# A table of substitution energy and distance to the site's neighbours for point defects in crystals that contain platinum

The table lists the substitution energy and distance to the site's neighbours of 16 point defects in crystals that contain platinum. All values were calculated with SevenNet-0 in SevenNet 0.13.0.

| crystal | crystal structure | defect | substitution energy (eV) | mean distance to neighbours (Å) |
|---|---|---|---|---|
| Pt3Se5S | – | N-doped, sheet, cell of 36 atoms | 2.545 | 2.06 |
| PtO | P4_2/mmc | Au-doped, cell of 32 atoms | 0.638 | 2.24 |
| Ca6PtO8 | Fm-3m | F-doped, cell of 60 atoms | -0.772 | 2.46 |
| Zn2Pt | antifluorite | Ni-doped, cell of 24 atoms | 0.800 | 2.50 |
| Pt4Se7S | – | V-doped, sheet, cell of 24 atoms | -1.084 | 2.51 |
| Al4Ni3Pt | P4/mmm | Cu-doped, cell of 32 atoms | 0.696 | 2.56 |
| Hf2NiPtGe2 | P-4m2 | Cu-doped, cell of 24 atoms | 0.948 | 2.57 |
| Ni3Pt | Cu3Au type | Mn-doped, cell of 32 atoms | -0.151 | 2.62 |
| Al2Pt | antifluorite | Zn-doped, cell of 24 atoms | 2.684 | 2.66 |
| Pt2Si | Fmmm | Ni-doped, +1.2% biaxial strain in the (110) plane, cell of 24 atoms | 0.286 | 2.67 |
| PdPtSi | I-4m2 | Ni-doped, +3% biaxial strain in the (001) plane, cell of 24 atoms | 0.734 | 2.68 |
| PtSn | NiAs type | Ni-doped, cell of 32 atoms | 0.612 | 2.71 |
| MgIn3Pt2 | R3m | Cu-doped, cell of 24 atoms | 1.433 | 2.77 |
| TiPt3 | P6_3/mmc | Hf-doped, cell of 32 atoms | -0.848 | 2.83 |
| PdPt3Si3Ge | Pm | Sb-doped, cell of 32 atoms | 0.384 | 2.87 |
| MgPt5P | P4/mmm | Pb-doped, cell of 28 atoms | 2.101 | 2.91 |

There is no obvious link between the substitution energy and the distance to the site's neighbours here. Zn-doped Al2Pt has the highest substitution energy in the table, at 2.684 eV. V-doped Pt4Se7S has the lowest substitution energy, at -1.084 eV. We consider neutral defects only. Atoms removed or added are exchanged with the pure elements.